So far, 9 crystals of two elements have been calculated with PBEsol in the unnamed code, and their minimum direct gap, density and mean nearest-neighbour distance are listed in the table. Only the mean atomic mass does not come from the calculations, since it follows directly from the formula.

```
crystal    structure  minimum direct gap (eV)  mean atomic mass (u)  density (g/cm³)  mean nearest-neighbour distance (Å)
Ga2O3         Pna2_1                      2.3                    37              6.1                                1.876
Sc2O3            R-3                      4.1                    28              3.8                                2.051
CuCl     zinc blende                      0.6                    49              4.4                                2.291
SiSn     zinc blende                      0.6                    73              4.5                                2.597
BaH2            Pnma                      3.1                    46              4.4                                2.627
LiBr       rock salt                      5.0                    43              3.6                                2.705
CaTe        P6_3/mmc                      2.3                    84              3.6                                3.083
TlCl       rock salt                      2.1                   120              6.3                                3.167
K3Bi           Fm-3m                      0.3                    82              3.5                                3.702
```

Ranked by mean nearest-neighbour distance, K3Bi stands at the top with 3.702 Å and Ga2O3 at the bottom with 1.876 Å. With some exceptions, the crystals whose mean nearest-neighbour distance is larger also show a higher mean atomic mass. Against this trend, LiBr has a larger mean nearest-neighbour distance than CuCl (2.705 Å and 2.291 Å), but its mean atomic mass of 43 u is lower than the 49 u of CuCl.